This table collects calculated volume per atom and density for 11 crystals that contain nickel. The calculations used PBEsol and were carried out in Quantum ESPRESSO.

```
crystal               volume per atom (Å³)  density (g/cm³)
CoNi (Fd-3m)                          10.4            9.428
NiCu (WC type)                        10.8            9.429
CoNi3Si8 (C2/m)                       12.8            4.976
Fe2Ni (antifluorite)                  13.1            7.179
Al2GaNi2 (P3m1)                       13.4            5.960
MnFeCoNi (Pmmm)                       10.4            9.138
NiRu (P4/nmm)                         11.9           11.105
AlNi4CuSe8 (F-43m)                    18.2            6.227
Mn2ZnNi (P4/mmm)                      12.3            7.891
Ni6AsP2 (P-6)                         11.2            8.048
NiPdSi2 (P2_1)                        12.6            7.268
```

- There is an inverse tendency: where the volume per atom is larger, the density is usually lower.
- NiRu is an exception to this: its volume per atom is larger than that of MnFeCoNi (11.9 Å³ against 10.4 Å³), yet its density is higher (11.105 g/cm³ against 9.138 g/cm³).
- With a mean atomic mass of 79.88 u, the atoms of NiRu are heavier than those of MnFeCoNi, which average 57.10 u. This outweighs the larger volume per atom of NiRu and makes it the denser crystal.